## Table of change in volume per atom, maximum gap near the Fermi level, distance to the site's neighbours and maximum atomic spin moment for point defects in crystals that contain oxygen

The following table holds calculated change in volume per atom, maximum gap near the Fermi level, distance to the site's neighbours and maximum atomic spin moment for 12 point defects in crystals that contain oxygen. The calculations used PBEsol and were run in the unnamed plane-wave code.

| crystal | crystal structure | defect | change in volume (%) | max. gap near the Fermi level (eV) | mean distance to neighbours (Å) | max. spin moment of an atom (μB) |
|---|---|---|---|---|---|---|
| ScVO4 | I4_1/a | 10% Pb | 1.968 | 2.34 | 2.0384 | 0.1 |
| MgZnO2 | P3m1 | 5.56% N | 0.213 | 1.34 | 1.9841 | 0.5 |
| NbGaO4 | C2/m | Sn-doped, cell of 36 atoms | 2.016 | 3.48 | 2.0578 | 0.2 |
| SiO2 | I-42d | Bi-doped, cell of 48 atoms | 2.826 | 4.02 | 2.0994 | 0.2 |
| HfO2 | Pca2_1 | 25% Y | 5.067 | 4.25 | 2.2844 | 0.3 |
| LaAlO3 | R-3c | Ag-doped, cell of 40 atoms | 3.495 | 2.82 | 2.0878 | 0.8 |
| Si2N2O | Cmc2_1 | 8.33% Sb | 1.849 | 2.71 | 2.4378 | 0.3 |
| La2O3 | C2/m | 25% Ba, −4.5% biaxial strain in the (11-20) plane | 4.592 | 3.43 | 2.6419 | 0.3 |
| Y2O3 | P-3m1 | Ba-doped, cell of 45 atoms | 2.580 | 4.14 | 2.6014 | 0.1 |
| Na4SeSO8 | F222 | F-doped, cell of 28 atoms | 2.019 | 2.87 | 2.2087 | 0.2 |
| Ta3NbN4O4 | Cm | 12.5% C | 0.891 | 1.36 | 1.9932 | 0.3 |
| ZnO | wurtzite | Au-doped, cell of 36 atoms | 1.480 | 0.50 | 2.2361 | 0.2 |

No crystal here exceeds HfO2 with 25% Y in change in volume per atom, and none falls below MgZnO2 with 5.56% N. On the whole, a larger maximum gap near the Fermi level goes with a larger change in volume per atom.

The tendency does not hold for Sn-doped NbGaO4 and Ag-doped LaAlO3. Although Sn-doped NbGaO4 has a larger maximum gap near the Fermi level (3.48 eV, compared with 2.82 eV), its change in volume per atom is smaller: 2.016 % against 3.495 %. For Sn-doped NbGaO4 and La2O3 with 25% Ba, the maximum gap near the Fermi level is almost the same (3.48 eV and 3.43 eV), while the change in volume per atom is 2.016 % for the first and 4.592 % for the second.